### Calculated density and mean nearest-neighbour distance of crystals of space group P4/mmm

The table below lists the density and mean nearest-neighbour distance of 9 crystals of space group P4/mmm, as I calculated them with r2SCAN+rVV10 in VASP 6.6.1. The column with the mean atomic mass is taken from the formula, not from the calculations.

```
crystal    density (g/cm³)  mean atomic mass (u)  mean nearest-neighbour distance (Å)
GeSiC2               5.580                  31.2                                2.100
Al2AsN               4.408                  35.7                                2.354
FePt                15.057                 125.5                                2.662
ScAlN2               4.145                  25.0                                2.153
Sn2SeS               5.680                  87.1                                2.940
Cd4Se3S              6.749                  89.8                                2.760
Ba2HfNbO6            7.611                  64.2                                2.224
Cd2SO                6.787                  68.2                                2.518
LiInO                5.798                  45.9                                2.145
```

Where the mean atomic mass is higher, the density tends to be higher too. One deviation concerns Sn2SeS and Ba2HfNbO6: with 87.1 u against 64.2 u, Sn2SeS has the higher mean atomic mass, yet its density, 5.680 g/cm³, is lower than the 7.611 g/cm³ of Ba2HfNbO6. Sn2SeS is less dense than Ba2HfNbO6 even though its atoms are heavier. The reason is that they take up more room, with a volume per atom of 25.5 Å³ against 14.0 Å³. No crystal here has a density above that of FePt (15.057 g/cm³) or below that of ScAlN2 (4.145 g/cm³).